# The maximum zone-centre phonon frequency without LO shift, transverse speed of sound, formation energy and minimum direct gap of crystals that contain germanium

The table below lists the maximum zone-centre phonon frequency without LO shift, transverse speed of sound, formation energy and minimum direct gap of 14 crystals that contain germanium. All values were calculated with PBEsol in GPAW 26.7.0.

| crystal | structure | max. phonon at Γ, no LO shift (cm⁻¹) | transverse speed of sound (km/s) | formation energy (eV/atom) | minimum direct gap (eV) |
|---|---|---|---|---|---|
| MgGeN2 | R-3m | 677.27 | 5.387 | −0.4970 | 2.8 |
| Si2GeSnO8 | Cmm2 | 865.14 | 5.094 | −2.1674 | 2.4 |
| Si11Ge | Pmm2 | 504.57 | 4.825 | 0.0076 | 0.5 |
| Si7Ge | P-43m | 498.07 | 4.673 | 0.0099 | 0.3 |
| SiGeO4 | F-43m | 1160.64 | 4.070 | −2.1045 | 4.0 |
| SiGe | Pmma | 479.72 | 3.772 | 0.0164 | 0.5 |
| Ge2PbC3 | P3m1 | 755.58 | 3.674 | 0.8496 | 0.8 |
| ZnGeCS | Pmm2 | 719.75 | 3.536 | 0.1167 | 0.8 |
| Si7Ge8Sn | P-4m2 | 402.47 | 3.528 | 0.0477 | 0.2 |
| Si4Ge5Sn | I-4 | 400.27 | 3.408 | 0.0352 | 1.1 |
| Ge3Te2S | Cm | 222.92 | 2.316 | −0.1499 | 0.4 |
| HfPtGe | half-Heusler | 183.96 | 2.249 | −0.9826 | 1.4 |
| GeSnSeS | Pmc2_1 | 301.51 | 2.122 | −0.3811 | 0.8 |
| CsNaGeCl6 | F-43m | 312.92 | 1.675 | −1.3371 | 1.5 |

The two ends of the transverse speed of sound column are MgGeN2, whose value of 5.387 km/s is the highest, and CsNaGeCl6, whose value of 1.675 km/s is the lowest. In this table, a higher transverse speed of sound mostly goes along with a higher maximum zone-centre phonon frequency without LO shift. SiGeO4 and MgGeN2 are one counterexample. The transverse speed of sound of MgGeN2 (5.387 km/s) is higher than that of SiGeO4 (4.070 km/s), but the maximum zone-centre phonon frequency without LO shift of MgGeN2 (677.27 cm⁻¹) is lower than that of SiGeO4 (1160.64 cm⁻¹). Likewise, Si11Ge has a higher transverse speed of sound than Ge2PbC3 (4.825 km/s and 3.674 km/s), while its maximum zone-centre phonon frequency without LO shift is lower than that of Ge2PbC3 (504.57 cm⁻¹ and 755.58 cm⁻¹).